Here are the minimum direct gap, formation energy and effective electron mass for 9 crystals of space group Amm2. All values were calculated with PBE, using CP2K.

| crystal | minimum direct gap (eV) | formation energy (eV/atom) | electron mass (mₑ) |
|---|---|---|---|
| CsK5S6 | 1.6 | -0.97 | 0.540 |
| MgCdSn2S4 | 1.7 | -0.61 | 0.892 |
| ZrSn2Pb3O9 | 2.0 | -1.67 | 0.445 |
| NbVTl6O8 | 2.2 | -1.51 | 0.720 |
| ZrHf2GeO8 | 2.5 | -2.92 | 0.743 |
| Ta3NbO10 | 2.7 | -2.81 | 0.884 |
| ZrGeO3 | 3.0 | -2.32 | 0.598 |
| CaHf2PbO6 | 3.3 | -3.00 | 0.699 |
| ZrHf2SiO8 | 3.7 | -3.11 | 1.035 |

The lowest formation energy belongs to ZrHf2SiO8, at -3.11 eV/atom. The highest belongs to MgCdSn2S4, at -0.61 eV/atom. Looking down the columns, the crystals with the larger minimum direct gap usually have the lower formation energy. ZrGeO3 and ZrHf2GeO8 go against this. The minimum direct gap of ZrGeO3 is larger (3.0 eV against 2.5 eV), but its formation energy is higher than that of ZrHf2GeO8 (-2.32 eV/atom against -2.92 eV/atom). The 3 crystals that contain hafnium have a mean formation energy of -3.01 eV/atom, the others one of -1.65 eV/atom.